**The minimum optical phonon frequency, maximum zone-centre phonon frequency without LO shift and density of states near the Fermi level of crystals of two elements**

The table below lists the minimum optical phonon frequency, maximum zone-centre phonon frequency without LO shift and density of states near the Fermi level of 13 crystals of two elements, all calculated with PBEsol in VASP.

| crystal | structure | min. optical phonon at Γ (cm⁻¹) | max. phonon at Γ, no LO shift (cm⁻¹) | DOS within 0.2 eV of the Fermi level (states/eV per atom) |
|---|---|---|---|---|
| Si7Sn | P3m1 | 56.8 | 483 | 0.101 |
| TaSi2 | I4/mmm | 269.4 | 350 | 0.275 |
| ZnNi | P4/mmm | 224.7 | 267 | 0.297 |
| AgSn | NiAs type | 84.1 | 192 | 0.363 |
| Al5Ni | C2/m | 112.5 | 396 | 0.380 |
| PdB | Pnma | -137.7 | 763 | 0.388 |
| Ti2O3 | P-3m1 | 129.7 | 564 | 0.412 |
| Al2Ru | antifluorite | 264.1 | 327 | 0.417 |
| VMo3 | Cmmm | 120.5 | 286 | 0.548 |
| Cr2Al | I4/mmm | 219.0 | 394 | 0.854 |
| CrNi4 | I4/m | 211.9 | 290 | 1.229 |
| NbCo2 | cubic Laves | -77.2 | 367 | 1.552 |
| Ru3Ge | Cu3Au type | -88.1 | 214 | 1.733 |

Of the crystals listed, Ru3Ge has the highest density of states near the Fermi level (1.733 states/eV per atom), while the lowest density of states near the Fermi level belongs to Si7Sn (0.101 states/eV per atom). Neither a rising nor a falling tendency of the minimum optical phonon frequency with the density of states near the Fermi level can be made out in these data.

Where the table gives a phonon frequency below zero, this is an imaginary frequency rather than a real one. It tells us that the structure, as given, is not stable.